### A survey of crystals of space group R-3m: computed density and mean nearest-neighbour distance

Calculations with VASP at the PBEsol level supply the density and mean nearest-neighbour distance of the 13 crystals of space group R-3m assembled in the table. Only the mean atomic mass is independent of the calculations, being determined by the formula alone.

```
crystal       mean atomic mass (u)  density (g/cm³)  mean nearest-neighbour distance (Å)
Gd2PSe                         106             7.57                                 2.82
Cs4MnAs2Cl12                    61             3.55                                 2.64
LuSiO                           73             7.59                                 2.26
AlCu4                           56             7.71                                 2.53
CePrH4                          48             6.04                                 2.33
In2CS                           68             6.84                                 2.48
Zr2AlRh4Pb                     104            10.42                                 2.64
Zr5SiN8                         43             5.63                                 2.04
FeS                             44             5.58                                 2.38
Li2GaNi3                        43             5.69                                 2.50
Cs4PdPt                        139             5.26                                 3.47
GeC                             42             5.74                                 1.78
IrRu                           147            17.77                                 2.68
```

- GeC has the smallest mean nearest-neighbour distance in the table, 1.78 Å, whereas that of Cs4PdPt, 3.47 Å, is the largest.
- The data suggest that the mean atomic mass is generally higher in crystals whose mean nearest-neighbour distance is larger.
- One departure from the trend concerns Li2GaNi3 and LuSiO. Although the mean nearest-neighbour distance of Li2GaNi3 is larger, at 2.50 Å compared with 2.26 Å, its mean atomic mass is lower, 43 u against 73 u.